## A look at the density, formation energy and volume per atom of crystals that contain hafnium

For this comparison I took 13 crystals that contain hafnium and calculated their density, formation energy and volume per atom with PBEsol, using VASP 6.6.1. The mean atomic mass is not a result of the calculations. I read it off the formula.

```
crystal	structure	density (g/cm³)	formation energy (eV/atom)	mean atomic mass (u)	volume per atom (Å³)
Zr5Hf	P6/mmm	8.0	-0.02	105.8	22.023
HfSi4Ge4C	R3m	5.2	0.34	59.3	18.775
Zr2HfTiSi4	Pmm2	6.4	-0.60	65.1	16.828
HfInRh2	Heusler	12.7	-0.77	124.8	16.372
CaHfN2	P4/nmm	6.6	-1.55	61.6	15.435
La2HfPbO6	P4/mmm	8.4	-2.46	76.0	15.082
Hf3CN	R3m	13.3	-1.26	112.3	14.038
KLaHfSnO6	P4mm	7.0	-2.83	57.1	13.484
BaSc2HfO6	P4/mmm	6.6	-2.98	50.2	12.660
Zr2Hf3TiC3N3	P31m	10.0	-1.30	70.3	11.661
ZrHf2TiNb2N6	C2	9.8	-1.73	63.8	10.830
Hf2GeO6	I4/mmm	9.6	-2.73	58.4	10.152
HfTi4CrN6	P3m1	7.4	-1.71	42.2	9.496
```

Of all the crystals in the table, Zr5Hf has the largest volume per atom, 22.023 Å³. The smallest volume per atom, 9.496 Å³, belongs to HfTi4CrN6. I see a general tendency for the formation energy to be higher when the volume per atom is larger. It is a tendency, not a law. The rule does not hold for La2HfPbO6 compared with Zr2Hf3TiC3N3. Its volume per atom is larger (15.082 Å³ versus 11.661 Å³), but its formation energy is lower (-2.46 eV/atom versus -1.30 eV/atom).